Calculations with r2SCAN+rVV10 in VASP give the minimum direct gaps of the 10 crystals of four elements listed below. The structures used here come from an earlier relaxation with PBEsol. Mean atomic masses are given by the formula of each crystal and are not results of the calculations.

```
crystal              mean atomic mass (u)  minimum direct gap (eV)
BaSrTi2O6 (Cm)                      41.67                     2.74
SrCaHf2O6 (P4/mmm)                  58.07                     4.39
Sr3Nb4Pb3S16 (C2/m)                 68.04                     1.91
HfTiPb2O6 (P4/mmm)                  73.68                     1.98
SrCaTi2O6 (P4/mmm)                  31.94                     2.38
Na3As2PI2 (Fmm2)                    62.95                     1.32
YScAlN3 (P3m1)                      33.81                     1.91
BaGe2SnO7 (Imma)                    46.66                     1.48
CsCSN (Pnma)                        47.75                     4.61
BaCaZr2O6 (Imm2)                    45.59                     4.29
```

Sorting by minimum direct gap leaves the mean atomic mass without a recognisable pattern. The minimum direct gap ranges from 1.32 eV for Na3As2PI2 to 4.61 eV for CsCSN. Among the 3 crystals that contain calcium, the mean minimum direct gap is 3.69 eV. The other crystals give a mean of 2.28 eV.